**Crystals that contain tin: band gaps**

The numbers in this table are calculated, not measured: band gaps for 8 crystals that contain tin, from revPBE runs in Elk. The crystal structures were relaxed beforehand with PBEsol. Mean atomic mass is worked out from the formula, not computed in the runs.

| crystal | structure | band gap (eV) | mean atomic mass (u) |
|---|---|---|---|
| TiSnO4 | Cmmm | 1.79 | 38.43 |
| SnO2 | rutile | 1.03 | 50.24 |
| La2SnPbO6 | R-3 | 2.49 | 69.97 |
| Ba2TiSnO6 | P4/mmm | 1.94 | 53.72 |
| SnSe | rock salt | 0.00 | 98.84 |
| Ti2Sn | P6_3/mmc | 0.00 | 71.48 |
| SnC | zinc blende | 0.83 | 65.36 |
| CaSn | Cmcm | 0.00 | 79.39 |

There is a general tendency for a larger band gap to come with a lower mean atomic mass. La2SnPbO6 and SnO2 don't fit this. The band gap of La2SnPbO6 is larger (2.49 eV vs. 1.03 eV), but its mean atomic mass of 69.97 u is higher than the 50.24 u of SnO2. On average, the band gap is 1.81 eV for the 4 crystals that contain oxygen and 0.21 eV for the others.

With revPBE, calculated band gaps usually come out smaller than the measured values.